The table lists change in volume per atom, distance to the site's neighbours and gap between filled and empty levels for 15 point defects in crystals that contain oxygen, calculated with HSE06 in the unnamed code.

```
crystal      crystal structure                      defect  change in volume (%)  mean distance to neighbours (Å)  gap between filled and empty levels (eV)
Ca3SiO                    Imma                       25% S                  9.02                           2.6459                                      1.09
CaSnO3                     R-3   S-doped, cell of 40 atoms                  2.83                           2.5088                                      4.10
SrSc2O4                   Cmcm  La-doped, cell of 42 atoms                 −0.13                           2.4686                                      0.00
TiZnO3                     R3c   P-doped, cell of 40 atoms                  4.67                           2.3563                                      1.78
Sr2NbAlO6                Fm-3m   S-doped, cell of 40 atoms                  4.27                           2.2662                                      4.00
Bi2SeO2                 I4/mmm  In-doped, cell of 25 atoms                 −1.10                           2.2654                                      1.40
NbGaO4                    C2/m   S-doped, cell of 36 atoms                  3.33                           2.2547                                      3.83
ZnO                zinc blende                    12.5% Pb                  8.24                           2.2496                                      1.74
In2O3                     R-3c                    6.25% Au                  0.18                           2.2086                                      1.61
In2Si2O7                  C2/m  Ag-doped, cell of 33 atoms                 −0.09                           2.1793                                      1.87
CaTiGeO5                  C2/c  Cl-doped, cell of 32 atoms                  3.95                           2.1765                                      1.70
NbAlO4                    C2/m  Sn-doped, cell of 36 atoms                  3.31                           2.0338                                      1.40
Nb2O5                     C2/c   V-doped, cell of 28 atoms                 −1.52                           1.9207                                      3.81
HfO2                  P4_2/nmc                    6.25% Fe                  1.07                           1.7964                                      2.14
BaSc2Se4O12                P-1  Ga-doped, cell of 38 atoms                  1.16                           1.7626                                      1.18
```

The change in volume per atom varies without clear regard to the gap between filled and empty levels. S-doped CaSnO3 has the largest gap between filled and empty levels in the table, 4.10 eV. The smallest gap between filled and empty levels, 0.00 eV, belongs to La-doped SrSc2O4.